## Calculated band gaps for crystals that contain carbon

Calculated band gaps for 14 crystals that contain carbon (HSE06, VASP). These calculations use geometries relaxed earlier with rev-vdW-DF2. Mean atomic masses were taken from the formulae and are not outputs of the runs.

| crystal | mean atomic mass (u) | band gap (eV) |
|---|---|---|
| SiGe2C (P-6m2) | 46.34 | 0.0 |
| PbCSNCl (P2_1/m) | 60.15 | 3.7 |
| SiC (wurtzite) | 20.05 | 3.2 |
| Mn2P2CO2 (C2/m) | 30.83 | 0.0 |
| BaPbC2S2N2Cl2 (Pm) | 53.16 | 3.8 |
| PbAs2Se5C (P3m1) | 84.88 | 0.4 |
| Ti2TeSeC (Cmcm) | 62.86 | 0.0 |
| CO (zinc blende) | 14.00 | 0.0 |
| GeC (P-6m2) | 42.32 | 2.2 |
| CO (P2_13) | 14.00 | 7.9 |
| Al2TlPC (P4mm) | 60.27 | 0.6 |
| BaCSNCl (P2_1/m) | 46.17 | 5.2 |
| Mn2As2CO2 (C2/m) | 43.39 | 0.0 |
| Ti2Te2C (I4/mmm) | 72.59 | 0.0 |

- Matching mean atomic mass does not mean matching band gap here. SiGe2C (46.34 u) has a band gap of 0.0 eV, BaCSNCl (46.17 u) one of 5.2 eV.
- Plotted against the mean atomic mass, the band gap would show no clear pattern for these entries.
- Averaged over the 3 crystals that contain sulfur, the band gap is 4.2 eV. The remaining crystals average 1.3 eV.